# Maximum gap near the Fermi level, maximum shift of a host atom and outward shift of the neighbours across point defects in crystals that contain nitrogen, as calculated

The table below lists the maximum gap near the Fermi level, maximum shift of a host atom and outward shift of the neighbours of 9 point defects in crystals that contain nitrogen, all calculated with PBEsol in GPAW.

| crystal | crystal structure | defect | max. gap near the Fermi level (eV) | max. shift of a host atom (Å) | mean outward shift of neighbours (Å) |
|---|---|---|---|---|---|
| Ge3N4 | P6_3/m | Ge-on-N antisite (site 2 of 2), cell of 28 atoms | 0.76 | 0.402 | 0.4 |
| MgSiN2 | I-42d | Si vacancy, cell of 31 atoms | 2.27 | 0.340 | 0.3 |
| Si3N4 | I-43d | Si vacancy, cell of 27 atoms | 3.31 | 0.158 | 0.1 |
| Al3InN4 | P-43m | In vacancy, cell of 31 atoms | 1.63 | 0.041 | 0.0 |
| Ge3Sn3N8 | R-3m | Ge-on-Sn antisite, cell of 28 atoms | 0.48 | 0.098 | −0.1 |
| Mg2SiGeN4 | Pc | Si-on-Ge antisite, cell of 32 atoms | 3.40 | 0.109 | −0.1 |
| HfGe2N4 | R3m | Ge-on-Hf antisite (6-fold site), cell of 28 atoms | 1.10 | 0.124 | −0.1 |
| TiPN3 | Amm2 | N vacancy (next to 1 P), cell of 29 atoms | 0.75 | 0.341 | −0.2 |
| Si3GeSn2N8 | Pm | Si-on-Sn antisite (site 2 of 2), cell of 28 atoms | 2.15 | 0.367 | −0.2 |

No clear link between maximum shift of a host atom and maximum gap near the Fermi level emerges from these rows. No other crystal in the table reaches the maximum shift of a host atom of the Ge-on-N antisite in Ge3N4, 0.402 Å, and none falls below that of the In vacancy in Al3InN4, 0.041 Å.